In this example we computed the maximum atomic spin moment, mean nearest-neighbour distance and work function of 7 films with (111) faces that contain platinum. Every calculation used PBE and was run in the unnamed plane-wave code.

| crystal | crystal structure | film | max. spin moment of an atom (μB) | mean nearest-neighbour distance (Å) | work function (eV) |
|---|---|---|---|---|---|
| FeNi6Pt(111) | – | 8 Å, Fe at the surface | 3.1 | 2.499 | 5.015 |
| MnNi6Pt(111) | – | 8 Å, Mn at the surface | 3.7 | 2.523 | 4.919 |
| Ni6PtGe(111) | – | 8 Å, Ge at the surface | 0.5 | 2.528 | 4.904 |
| Ni3Pt(111) | – | 8 Å, Pt at the surface | 0.8 | 2.542 | 5.185 |
| Ga2Fe3Pt3(111) | – | 8 Å, Pt at the surface | 2.6 | 2.559 | 4.825 |
| VPt3(111) | Cu3Au type | 13.6 Å | 1.4 | 2.686 | 5.232 |
| MnPt3(111) | Cu3Au type | 11.3 Å | 4.0 | 2.745 | 5.171 |

We also compared the mean nearest-neighbour distance with the maximum atomic spin moment, but in this table the two showed no clear relation. With a mean nearest-neighbour distance of 2.523 Å, MnNi6Pt(111) was almost level with Ni6PtGe(111) at 2.528 Å. The maximum atomic spin moment, however, was 3.7 μB for MnNi6Pt(111) and 0.5 μB for Ni6PtGe(111). Looking down the maximum atomic spin moment column, we found the largest value for MnPt3(111) (4.0 μB) and the smallest for Ni6PtGe(111) (0.5 μB).